Listed below are 6 point defects in crystals that contain boron together with their maximum atomic spin moment and gap between filled and empty levels. All values were obtained from PBEsol+D3(BJ) calculations performed in GPAW 26.7.0. Before the present calculations, each structure was relaxed with r2SCAN.

```
crystal  crystal structure                                     defect  max. spin moment of an atom (μB)  gap between filled and empty levels (eV)
RbMgBO3           P6_3/mmc                 Si-doped, cell of 36 atoms                              0.24                                     1.163
BN                       –          Ge-doped, sheet, cell of 32 atoms                              0.19                                     0.539
BP             zinc blende          B-on-P antisite, cell of 54 atoms                              0.00                                     0.000
AlBN2                 P3m1  N vacancy (next to 1 B), cell of 35 atoms                              0.10                                     0.494
BPS4                   I-4                 Ge-doped, cell of 30 atoms                              0.14                                     0.097
Al2BP3                P3m1                B vacancy, cell of 23 atoms                              0.17                                     0.079
```

As a tendency, the gap between filled and empty levels is larger for crystals whose maximum atomic spin moment is larger. One case that departs from this is the B vacancy in Al2BP3, whose maximum atomic spin moment of 0.17 μB exceeds the 0.10 μB of the N vacancy in AlBN2, while its gap between filled and empty levels of 0.079 eV is smaller than the 0.494 eV of the N vacancy in AlBN2. The 3 crystals that contain phosphorus have a mean maximum atomic spin moment of 0.10 μB, compared with 0.18 μB for the others. Of the crystals listed, Si-doped RbMgBO3 has the largest maximum atomic spin moment (0.24 μB) and the B-on-P antisite in BP the smallest (0.00 μB).